Here are 12 point defects in crystals that contain carbon, each with its distance to the site's neighbours and density of states near the Fermi level. None of these numbers is measured. They come from GFN1-xTB calculations that I ran in tblite 0.8.0.

```
crystal    crystal structure                                                              defect  mean distance to neighbours (Å)  DOS within 0.4 eV of the Fermi level (states/eV per atom)
SiC                     Pmm2  N-doped, +2.4% biaxial strain in the (010) plane, cell of 32 atoms                            1.764                                                       0.23
Ge5C                   P-62m                                                            16.7% As                            1.999                                                       0.14
Si6GeC5                   Cm                                                            8.33% Ga                            2.096                                                       0.06
Si3Ge5C4                  Pm                                                              10% Ga                            2.168                                                       0.11
Si4Ge3C                P-43m                                                            12.5% Al                            2.192                                                       0.30
Si5GeSnC5               P3m1                                          In-doped, cell of 36 atoms                            2.292                                                       0.04
Ge6SnC                  P3m1                                          In-doped, cell of 32 atoms                            2.412                                                       0.13
Ge3C                   P-3m1                                          As-doped, cell of 32 atoms                            2.438                                                       0.13
Si3Ge2C                 Imm2                   6.67% Ga, +1.6% biaxial strain in the (001) plane                            2.464                                                       0.11
Si2GeC                 P-4m2                                                              25% Ga                            2.511                                                       0.16
Si3Ge7C6                  Cm                                                             16.7% P                            2.527                                                       0.21
Si5Ge5SnC                 Pm                                          Sb-doped, cell of 24 atoms                            2.639                                                       0.20
```

I looked for a link between the distance to the site's neighbours and the density of states near the Fermi level in these crystals and did not find a clear one. With a distance to the site's neighbours of 2.168 Å for Si3Ge5C4 with 10% Ga and 2.192 Å for Si4Ge3C with 12.5% Al, the two are nearly alike in that respect. Their densities of states near the Fermi level, 0.11 states/eV per atom and 0.30 states/eV per atom, are not. If I sort the table by distance to the site's neighbours, Sb-doped Si5Ge5SnC comes out on top at 2.639 Å and N-doped SiC at the bottom at 1.764 Å.